# Calculated density and effective electron mass of crystals of space group Pmm2

This table holds calculated density and effective electron mass of 11 crystals of space group Pmm2. Method: r2SCAN, program: VASP.

| crystal | density (g/cm³) | electron mass (mₑ) |
|---|---|---|
| TaVO5 | 5.7 | 2.23 |
| TaNbSe5 | 4.7 | 0.93 |
| Sc3InN4 | 4.6 | 0.77 |
| Ba2TiPbO6 | 7.2 | 0.29 |
| BeCdSeS | 4.6 | 0.21 |
| Mg2Cd2Te2SeS | 4.5 | 0.18 |
| GaCuSeS | 5.0 | 0.12 |
| AlIn5P6 | 4.4 | 0.11 |
| Mg2ZnCdHg2Te6 | 5.7 | 0.10 |
| GaInAsP | 5.0 | 0.06 |
| AlIn5As6 | 5.3 | 0.03 |

No clear trend links the effective electron mass to the density in these crystals. 4 crystals here contain selenium. Their density averages 4.7 g/cm³, against 5.4 g/cm³ for the others.

Whether each of these crystals can be made is beyond what these calculations show. Some are known only on paper.